We calculate the mean nearest-neighbour distance and surface energy of 12 films with (111) faces with CHGNet 0.3.0, using the chgnet package, and collect the results in the table below.

| crystal | crystal structure | film | mean nearest-neighbour distance (Å) | surface energy (J/m²) |
|---|---|---|---|---|
| Cs2PtI6(111) | Fm-3m | 19.5 Å | 3.02 | 0.0 |
| Au(111) | fcc | 12.0 Å | 2.89 | 0.4 |
| Ti(111) | fcc | 19.0 Å | 2.83 | 0.6 |
| Pd3Sn(111) | Cu3Au type | 9.2 Å | 2.78 | 0.6 |
| W(111) | bcc | 10.1 Å | 2.65 | 3.0 |
| Ru(111) | fcc | 6.5 Å | 2.64 | 1.7 |
| FePd3(111) | Cu3Au type | 8.8 Å | 2.61 | 0.8 |
| Fe3Ni(111) | Cu3Au type | 8.3 Å | 2.51 | 1.1 |
| Ni3Pd(111) | Cu3Au type | 8.4 Å | 2.51 | 1.4 |
| Ni(111) | fcc | 4.0 Å | 2.44 | 1.8 |
| Co(111) | fcc | 10.0 Å | 2.43 | 1.3 |
| Fe(111) | bcc | 7.3 Å | 2.38 | 1.7 |

The largest value of the surface energy belongs to W(111) (3.0 J/m²) and the smallest to Cs2PtI6(111) (0.0 J/m²). Crystals with a larger mean nearest-neighbour distance mostly have a lower surface energy.

W(111) departs from this tendency. Its mean nearest-neighbour distance is larger than that of Co(111) (2.65 Å against 2.43 Å), but its surface energy is higher (3.0 J/m² against 1.3 J/m²). Close values of the mean nearest-neighbour distance (2.65 Å for W(111), 2.64 Å for Ru(111)) do not bring close values of the surface energy, which are 3.0 J/m² and 1.7 J/m².